**Formation energy, mean nearest-neighbour distance and density of crystals of space group P4mm from calculation**

Calculations with r2SCAN in VASP supplied the formation energy, mean nearest-neighbour distance and density shown here for 8 crystals of space group P4mm. Only the formula is needed for the mean atomic mass, so it is not a result of the calculations.

```
crystal,formation energy (eV/atom),mean nearest-neighbour distance (Å),mean atomic mass (u),density (g/cm³)
ScTaZnPt,-0.4827,2.7874,121.6,11.803
CeCu2BiSe2O2,-1.4334,2.4066,83.3,7.898
VWSi2Ge2,-0.1426,2.5848,72.7,8.704
BaTiSe3,-1.6780,2.6654,84.4,5.359
K2Mg2SbP,-0.7440,2.9938,46.6,2.727
Na2Cu2TeSe,-0.6482,2.7331,63.3,5.093
CuRuMo2,0.2197,2.6303,89.1,10.388
TaCuRhRu,-0.3303,2.6269,112.1,13.082
```

Crystals with a higher density mostly have a higher mean atomic mass as well, though not without exceptions. VWSi2Ge2 and BaTiSe3 run against this tendency: VWSi2Ge2 has the higher density of the two (8.704 g/cm³ against 5.359 g/cm³), yet its mean atomic mass is lower (72.7 u against 84.4 u). BaTiSe3 is the less dense of the two even though its atoms are heavier. They take up more room: 26.2 Å³ per atom against 13.9 Å³ for VWSi2Ge2. Density is mean atomic mass over volume per atom, so the larger volume outweighs the extra mass.